# Calculated values: defect formation energy and maximum shift of a host atom of point defects in crystals that contain indium

All values in the table were calculated with SevenNet-0 in SevenNet 0.13.0 and give the defect formation energy and maximum shift of a host atom of 11 point defects in crystals that contain indium.

| crystal | crystal structure | defect | defect formation energy (eV) | max. shift of a host atom (Å) |
|---|---|---|---|---|
| ScIn3O6 | R3 | In interstitial, cell of 31 atoms | 3.746 | 1.84 |
| YSc3InN5 | Cm | N vacancy (next to 1 In and 5 Sc), cell of 29 atoms | 3.507 | 0.27 |
| GaIn3As4 | Cm | In vacancy (site 3 of 3), cell of 31 atoms | 1.763 | 0.39 |
| AlInAsP | P3m1 | P interstitial, cell of 37 atoms | 1.444 | 1.29 |
| In2Ni3S2 | R-3m | In vacancy (6-fold site), cell of 27 atoms | 1.201 | 0.08 |
| In4As3P | P-43m | As-on-In antisite, cell of 32 atoms | 1.002 | 0.12 |
| GaIn3S6 | R3 | In interstitial, cell of 31 atoms | 0.319 | 0.52 |
| Al3In | I4/mmm | In vacancy, cell of 35 atoms | −0.200 | 0.17 |
| ScAlInN3 | P3m1 | Sc-on-Al antisite (site 2 of 2), cell of 36 atoms | −1.092 | 0.18 |
| ScInSiGeO7 | P1 | Li interstitial, cell of 34 atoms | −1.256 | 0.64 |
| Al2In3P5 | R3m | O interstitial, cell of 31 atoms | −1.804 | 0.52 |

The defect formation energy is highest for the In interstitial in ScIn3O6 (3.746 eV) and lowest for the O interstitial in Al2In3P5 (−1.804 eV). The maximum shift of a host atom and the defect formation energy show no clear relation in this table. The defects considered are neutral, and the pure elements serve as the reservoirs for exchanged atoms.